### Crystals of space group R-3 and their elastic constant C12, isotopically pure lattice thermal conductivity at 300 K and refractive index

Here we look at 9 crystals of space group R-3. For each one, PBEsol calculations in VASP 6.6.1 gave the elastic constant C12, isotopically pure lattice thermal conductivity at 300 K and refractive index shown in the table.

| crystal | C12 (GPa) | lattice thermal conductivity at 300 K, single isotopes (W/(m K)) | long-wavelength refractive index |
|---|---|---|---|
| CsAlC2O6 | 28 | 3 | 1.641 |
| KAlC2O6 | 37 | 5 | 1.614 |
| MgCdC2O6 | 89 | 6 | 1.767 |
| CdGeO3 | 145 | 8 | 2.171 |
| LiAlC2O6 | 44 | 10 | 1.704 |
| MgTiO3 | 145 | 11 | 2.178 |
| MgSnO3 | 124 | 13 | 1.967 |
| MgGeO3 | 138 | 16 | 1.901 |
| MgSiO3 | 147 | 24 | 1.778 |

Where the refractive index is higher, the elastic constant C12 is usually higher too. One pair that goes against it is MgSnO3 (refractive index 1.967, elastic constant C12 124 GPa) and MgSiO3 (refractive index 1.778, elastic constant C12 147 GPa). MgSnO3 has the higher refractive index, yet its elastic constant C12 is lower. With 1.767 and 1.778, MgCdC2O6 and MgSiO3 are close in refractive index, yet their elastic constant C12 is quite different, 89 GPa and 147 GPa. Start with the extremes: the elastic constant C12 is highest for MgSiO3, at 147 GPa, and lowest for CsAlC2O6, at 28 GPa. Mean elastic constant C12: 36 GPa for the 3 crystals that contain aluminium, 131 GPa for all others.